**Band gap and volume per atom across crystals of space group P-4m2**

Below are 9 crystals of space group P-4m2. For each one, the table gives band gap and volume per atom. The values come from r2SCAN calculations in VASP 6.6.1.

| crystal | band gap (eV) | volume per atom (Å³) |
|---|---|---|
| Cs3RbPt2Cl12 | 2.22 | 29.751 |
| Ga4Sb3P | 0.41 | 26.554 |
| ZrTiPd2Sn2 | 0.56 | 20.579 |
| Mg2Cu2SnSb | 0.00 | 19.586 |
| GeSn4C3 | 0.00 | 18.788 |
| Hf3TiMo8 | 0.00 | 17.671 |
| GaAs3N4 | 0.00 | 13.858 |
| TiTaCo3Ru3 | 0.00 | 12.934 |
| Ti8N5 | 0.00 | 11.592 |

Compare band gap and volume per atom. In most cases, the crystal with the larger band gap also has the larger volume per atom. ZrTiPd2Sn2 and Ga4Sb3P are one exception. The band gap of ZrTiPd2Sn2 is larger (0.56 eV against 0.41 eV). But its volume per atom is smaller (20.579 Å³ against 26.554 Å³). The volume per atom ranges from 11.592 Å³ for Ti8N5 to 29.751 Å³ for Cs3RbPt2Cl12. 4 crystals here contain titanium. Their mean volume per atom is 15.694 Å³. For the others, it is 21.707 Å³.